Using Elk with PBE, density of states near the Fermi level and Fermi velocity were computed for 10 crystals that contain bismuth, and these values make up the table below. The crystal structures used here had previously been relaxed with PBEsol. The mean atomic mass is not a calculated result: it follows directly from the formula.

```
crystal           mean atomic mass (u)  DOS within 0.2 eV of the Fermi level (states/eV per atom)  mean Fermi velocity (×10⁵ m/s)
BiTe (rock salt)                 168.3                                                       0.76                           12.26
CuBi (rock salt)                 136.3                                                       0.45                           12.07
InBi (CsCl type)                 161.9                                                       0.59                           11.65
AgBi (rock salt)                 158.4                                                       0.49                           11.63
BiTe (R-3m)                      168.3                                                       0.64                           11.23
TlBi (CsCl type)                 206.7                                                       0.59                           10.83
TlBi (R-3m)                      206.7                                                       0.60                            9.62
InBi (NiAs type)                 161.9                                                       0.59                            8.50
ZnInNiBi (P3m1)                  112.0                                                       0.39                            8.15
ScBi (rock salt)                 127.0                                                       0.20                            6.45
```

Next, set mean atomic mass against density of states near the Fermi level. On the whole, the crystals with a higher mean atomic mass are those with a higher density of states near the Fermi level. TlBi (CsCl type) runs against this trend. Its mean atomic mass is higher than that of BiTe (rock salt) (206.7 u against 168.3 u), yet its density of states near the Fermi level is lower (0.59 states/eV per atom against 0.76 states/eV per atom). Reading down the column, BiTe (rock salt) has the highest density of states near the Fermi level, 0.76 states/eV per atom, and ScBi the lowest, 0.20 states/eV per atom.